Listed below are the degree of spin polarisation near the Fermi level and net spin moment per atom of 17 crystals of two elements. All values were obtained from calculations with LDA in CP2K 2026.2. Relaxation of the crystal structures had been carried out with PBEsol in advance.

| crystal | structure | degree of spin polarisation (%) | net moment per atom (μB) |
|---|---|---|---|
| FeF2 | rutile | 100 | 1.33 |
| Fe2Ni5 | C2/m | 69 | 1.20 |
| ZnCo | WC type | 66 | 0.67 |
| FeNi3 | Cu3Au type | 59 | 1.20 |
| MnO | P4_2/mmc | 1 | 1.69 |
| MnAs | Pnma | 20 | 0.87 |
| CrGe | zinc blende | 1 | 1.05 |
| CrSn2 | P6_422 | 7 | 0.88 |
| MnB | Cmcm | 8 | 0.88 |
| FeCo | Cmmm | 65 | 2.21 |
| CoCu | Cmmm | 68 | 0.82 |
| AlCo | R-3m | 44 | 0.36 |
| CrGe | P2_13 | 35 | 0.41 |
| Mn3Ge | Cu3Au type | 50 | 1.31 |
| Fe4N | P-43m | 49 | 1.50 |
| FeB | I4_1/amd | 71 | 0.69 |
| Cr2Te3 | R-3 | 82 | 1.21 |

The largest net spin moment per atom in the table is found for FeCo (2.21 μB), the smallest for AlCo (0.36 μB). No consistent connection is found between the net spin moment per atom and the degree of spin polarisation near the Fermi level of the crystals listed.